**Gap between filled and empty levels, maximum atomic spin moment and defect formation energy of point defects in crystals that contain sulfur**

Values of gap between filled and empty levels, maximum atomic spin moment and defect formation energy for 8 point defects in crystals that contain sulfur follow. They were calculated with PBE in Quantum ESPRESSO.

| crystal | crystal structure | defect | gap between filled and empty levels (eV) | max. spin moment of an atom (μB) | defect formation energy (eV) |
|---|---|---|---|---|---|
| KCrS2 | R-3m | S interstitial, cell of 29 atoms | 1.179 | 2.7 | 1.694 |
| CrAuS2 | R-3m | O interstitial, cell of 29 atoms | 0.653 | 2.6 | 1.089 |
| CaS | I4/mmm | H interstitial, −1.5% biaxial strain in the (001) plane, cell of 33 atoms | 0.558 | 0.4 | 2.074 |
| InPS4 | I-4 | In vacancy, cell of 29 atoms | 0.246 | 0.2 | 3.915 |
| FeBiSO2 | P4mm | Bi-on-Fe antisite, cell of 30 atoms | 0.113 | 3.4 | 1.695 |
| MgZn2Cd3S6 | Cm | S-on-Cd antisite (site 3 of 3), cell of 24 atoms | 0.030 | 0.5 | 3.659 |
| BaFe2S4 | I4/m | Ba vacancy, cell of 27 atoms | 0.000 | 2.3 | 5.573 |
| MnS | I-4m2 | C interstitial, +2% biaxial strain in the (001) plane, cell of 33 atoms | 0.000 | 3.8 | 3.851 |

Where the defect formation energy is higher, the gap between filled and empty levels is mostly smaller. Compared with the S-on-Cd antisite in MgZn2Cd3S6, the In vacancy in InPS4 has the higher defect formation energy (3.915 eV against 3.659 eV), yet its gap between filled and empty levels of 0.246 eV is larger than the 0.030 eV of the S-on-Cd antisite in MgZn2Cd3S6. Only neutral defects are considered, and atoms are exchanged with the pure elements.